## Ionisation energy, minimum direct gap and electron affinity for sheets that contain sulfur

The table below covers 12 sheets that contain sulfur. For each one it gives the ionisation energy, minimum direct gap and electron affinity as I computed them with HSE06@PBE in GPAW 26.7.0. The structures were relaxed beforehand with r2SCAN+D3(BJ), not with the method used for these values.

```
crystal                            form  ionisation energy (eV)  minimum direct gap (eV)  electron affinity (eV)
GaS        turned 180°, S over a hollow                     6.4                    3.189                   3.537
SiS2                           3 layers                     6.3                    3.090                   3.601
ZrHfSn2S8                  single layer                     7.2                    2.610                   4.923
SnS2                           3 layers                     7.3                    2.610                   4.929
Hf3SeS5                        3 layers                     6.7                    2.483                   4.752
Zr3Se2S4                       2 layers                     6.6                    2.324                   4.787
W2SeS3                     single layer                     5.7                    2.295                   3.411
ZrHfS4                         2 layers                     6.9                    2.155                   4.794
Mo2TeS3                    single layer                     5.6                    2.042                   3.573
NbSeSBr2                       2 layers                     5.8                    1.928                   3.864
ZrHf2Se5S                  single layer                     6.1                    1.697                   4.609
Bi2S2O                     single layer                     5.2                    1.284                   3.921
```

Crystals with a larger electron affinity mostly have a higher ionisation energy as well, though not in every case. I'd point to Bi2S2O and GaS as one exception. The electron affinity is 3.921 eV for Bi2S2O and 3.537 eV for GaS, while the ionisation energy is 5.2 eV for Bi2S2O and 6.4 eV for GaS, so the ionisation energy of Bi2S2O is lower despite its larger electron affinity.